Listed below are the Young's modulus, bulk modulus and elastic constant C11 of 15 crystals that contain hafnium. All values were calculated with rev-vdW-DF2 in CP2K.

| crystal | Young's modulus (GPa) | bulk modulus (GPa) | C11 (GPa) |
|---|---|---|---|
| HfTiN2 (P4/mmm) | 436.46 | 274.5 | 505 |
| HfOs (CsCl type) | 317.05 | 229.8 | 423 |
| HfRu (CsCl type) | 261.86 | 204.1 | 392 |
| SrHfN2 (R-3m) | 287.56 | 159.3 | 326 |
| HfSiO4 (F-43m) | 59.22 | 107.8 | 126 |
| HfO2 (CdI2 type) | 126.26 | 78.2 | 381 |
| CaHfAs2 (R-3m) | 124.19 | 74.9 | 142 |
| HfMoS4 (P-6m2) | 69.37 | 56.1 | 180 |
| HfSeS (R3m) | 55.77 | 43.5 | 145 |
| HfTaSe4 (P-6m2) | 62.47 | 43.3 | 135 |
| ZrHfSe2S2 (P3m1) | 65.17 | 39.0 | 133 |
| HfSeS (P-3m1) | 63.31 | 37.4 | 133 |
| HfSnS4 (P3m1) | 56.07 | 37.2 | 130 |
| HfSnSe4 (P-3m1) | 50.34 | 33.4 | 110 |
| HfTeSe (P3m1) | 54.27 | 32.9 | 98 |

Among these crystals, HfTiN2 has the highest Young's modulus, at 436.46 GPa, and HfSnSe4 the lowest Young's modulus, at 50.34 GPa. Where the Young's modulus is higher, the elastic constant C11 is mostly higher as well. One exception is ZrHfSe2S2, whose Young's modulus (65.17 GPa) is higher than that of HfSeS (R3m) (55.77 GPa) while its elastic constant C11 (133 GPa) is lower than that of HfSeS (R3m) (145 GPa).